# Calculated elastic constant C33, elastic constant C44 and transverse speed of sound for crystals of three elements

The table lists the elastic constant C33, elastic constant C44 and transverse speed of sound of 14 crystals of three elements, calculated with PBE+D3(BJ) in SIESTA 5.4.2.

| crystal | C33 (GPa) | C44 (GPa) | transverse speed of sound (km/s) |
|---|---|---|---|
| ZnGeN2 (R-3m) | 405.69 | 55.95 | 3.8 |
| Li2SnF6 (P-31m) | 121.56 | 48.17 | 3.1 |
| MgSnN2 (R3m) | 215.59 | 40.81 | 3.3 |
| CaPbF4 (R-3m) | 110.39 | 34.47 | 2.2 |
| Al2SbAs (P3m1) | 130.89 | 26.42 | 2.9 |
| CdZnS2 (P3m1) | 125.32 | 21.35 | 2.3 |
| Li2CuBr3 (P-3m1) | 62.58 | 18.57 | 2.0 |
| LiAgCl2 (R-3m) | 67.03 | 16.04 | 1.8 |
| ZnCdSe2 (P3m1) | 102.66 | 15.08 | 1.8 |
| ZnCdTe2 (P3m1) | 85.04 | 14.05 | 1.7 |
| Cd2TeSe (P3m1) | 74.11 | 9.37 | 1.3 |
| Na6BiSb (P-6m2) | 52.45 | 8.76 | 2.0 |
| Cs2CdF4 (I4/mmm) | 66.84 | 8.14 | 1.7 |
| Cs2CdCl4 (I4/mmm) | 42.37 | 4.05 | 1.5 |

ZnGeN2 has the highest elastic constant C33 in the table (405.69 GPa). The lowest belongs to Cs2CdCl4 (42.37 GPa). Where the elastic constant C33 is higher, the elastic constant C44 is usually higher as well.

ZnCdTe2 runs against this: its elastic constant C33 is higher than that of Li2CuBr3 (85.04 GPa against 62.58 GPa), yet its elastic constant C44 is lower (14.05 GPa against 18.57 GPa). Averaged over the 4 crystals that contain zinc, the elastic constant C33 is 179.68 GPa, against 94.38 GPa for the rest.